**Crystals that contain gallium: effective hole mass and effective electron mass**

Values: effective hole mass and effective electron mass of 7 crystals that contain gallium, obtained from WC calculations run in FLEUR MaX-R8.1. The crystal structures were relaxed beforehand with PBEsol. The mean atomic mass is not a calculated result but follows from the formula.

```
crystal    structure  hole mass (mₑ)  electron mass (mₑ)  mean atomic mass (u)
AlGaB2N4        Amm2           0.625               0.479                  21.8
YScGa2N4        R-3m           0.672               0.439                  41.2
YGaN2           R-3m           0.679               0.407                  46.7
Sc2GaN3         Immm           0.435               0.367                  33.6
GaB2P3          Imm2           0.278               0.318                  30.7
MgZnGa4O8      F-43m           2.352               0.256                  35.5
YGaN2          P-4m2           1.365               0.219                  46.7
```

The mean atomic mass mostly rises with the effective hole mass: a larger effective hole mass tends to come with a higher mean atomic mass. MgZnGa4O8 goes against this: its effective hole mass is larger than that of YGaN2 (R-3m) (2.352 mₑ against 0.679 mₑ), yet its mean atomic mass is lower (35.5 u against 46.7 u). MgZnGa4O8 has the largest effective hole mass in the table, 2.352 mₑ, and GaB2P3 the smallest, 0.278 mₑ.